This table gives calculated defect formation energy, maximum shift of a host atom and outward shift of the neighbours of 6 point defects in crystals that contain copper. The calculations were done with PET-OMat-S in UPET 0.3.1.

\begin{tabular}{lrrrrr}
\hline
crystal & crystal structure & defect & defect formation energy (eV) & max. shift of a host atom (Å) & mean outward shift of neighbours (Å) \\
\hline
Cu3Pt & Cu3Au type & Cu-on-Pt antisite, cell of 32 atoms & -0.036 & 0.03 & -0.03 \\
Al7Cu & C2/m & Cu-on-Al antisite (site 2 of 4), cell of 24 atoms & 0.090 & 0.04 & -0.03 \\
Al2Cu & I4/mcm & Al-on-Cu antisite, cell of 24 atoms & 0.259 & 0.10 & 0.07 \\
AlCuRu & Fmmm & Ru-on-Cu antisite, cell of 24 atoms & 0.292 & 0.06 & 0.01 \\
Ni2Cu3AgSn2 & Pm & Sn-on-Ni antisite (site 2 of 2), cell of 32 atoms & 1.453 & 0.29 & 0.10 \\
CuP2 & P2\_1/c & P-on-Cu antisite, cell of 24 atoms & 1.962 & 0.29 & 0.11 \\
\hline
\end{tabular}

Crystals with larger maximum shifts of a host atom mostly have larger outward shifts of the neighbours as well. The 3 crystals that contain aluminium have a mean maximum shift of a host atom of 0.07 Å, the others one of 0.20 Å. The energies refer to neutral defects and to atoms taken from or returned to the pure elements.